For 11 films that contain vanadium, the table gives density of states near the Fermi level, net spin moment per atom and surface energy. The values come from PBEsol calculations run in the unnamed code.

\begin{tabular}{lrrrrr}
\hline
crystal & crystal structure & film & DOS within 0.2 eV of the Fermi level (states/eV per atom) & net moment per atom (μB) & surface energy (J/m²) \\
\hline
VAlCo2(110) & Heusler & 6.0 Å & 0.97 & 0.02 & 2.4 \\
VFe2N3(11-20) & P3m1 & 6.0 Å & 0.80 & 0.10 & 1.7 \\
Zr2Ti2VN5(010) & Imm2 & 6.5 Å & 0.52 & 0.00 & 1.4 \\
V2O3(0001) & R-3c & 4.7 Å & 0.75 & 0.76 & 1.9 \\
HfVN2(11-20) & P-6m2 & 8.9 Å & 0.62 & 0.17 & 1.7 \\
TiVO4(010) & Pc & 4.6 Å & 0.34 & 0.17 & 0.8 \\
Sr2VO4(001) & I4/mmm & 18.8 Å & 0.35 & 0.11 & 0.7 \\
V2AlFe3(101) & P4/mmm & 10.8 Å & 0.74 & 0.13 & 3.2 \\
HfVO4(010) & Cmmm & 9.9 Å & 0.38 & 0.17 & 0.7 \\
VO2(100) & Pnma & 18.5 Å & 0.41 & 0.33 & 0.5 \\
VTl2CS(11-20) & P-6m2 & 5.2 Å & 0.57 & 0.20 & 0.6 \\
\hline
\end{tabular}

The density of states near the Fermi level is highest for VAlCo2(110) and lowest for TiVO4(010), at 0.97 states/eV per atom and 0.34 states/eV per atom respectively. As a rule, the entries with a higher density of states near the Fermi level are also those with a higher surface energy. Compare VO2(100) with TiVO4(010). VO2(100) has the higher density of states near the Fermi level, 0.41 states/eV per atom against 0.34 states/eV per atom, and still its surface energy of 0.5 J/m² is lower than the 0.8 J/m² of TiVO4(010).